Overview of the calculated density and mean nearest-neighbour distance of crystals of space group P2_1/c

For 10 crystals of space group P2_1/c, the density and mean nearest-neighbour distance were calculated with SevenNet-l3i5 using SevenNet 0.13.0, and the results are given in the table. It should be kept in mind that the mean atomic mass follows from the formula and is not a calculated result.

```
crystal    density (g/cm³)  mean atomic mass (u)  mean nearest-neighbour distance (Å)
CdCoSb4              7.458                   110                                2.599
NaBO2                2.012                    16                                1.596
LiLa2TaO6            7.002                    56                                2.103
NbGaO4               6.062                    38                                2.028
Na2ZnSe2             3.587                    54                                2.646
IrP2                 9.097                    85                                2.267
LuScAl2O6            5.452                    37                                1.853
LaTaO4               7.332                    64                                2.050
LiCoF4               3.465                    24                                1.918
ZnSnN2               6.028                    53                                2.055
```

- The density is highest for IrP2 (9.097 g/cm³) and lowest for NaBO2 (2.012 g/cm³).
- A broad positive relation between density and mean atomic mass is seen: the crystals with a higher density mostly show a higher mean atomic mass.
- One deviation is seen for NbGaO4 compared with Na2ZnSe2: the density is higher for NbGaO4 (6.062 g/cm³) than for Na2ZnSe2 (3.587 g/cm³), whereas the mean atomic mass of NbGaO4 (38 u) is lower than that of Na2ZnSe2 (54 u).
- The lower density of Na2ZnSe2 compared with NbGaO4 is due to its larger volume per atom, 24.93 Å³ against 10.35 Å³. This outweighs the heavier atoms of Na2ZnSe2.
- The mean atomic mass of CdCoSb4 is 110 u, that of LaTaO4 is 64 u, although their densities are close, at 7.458 g/cm³ and 7.332 g/cm³.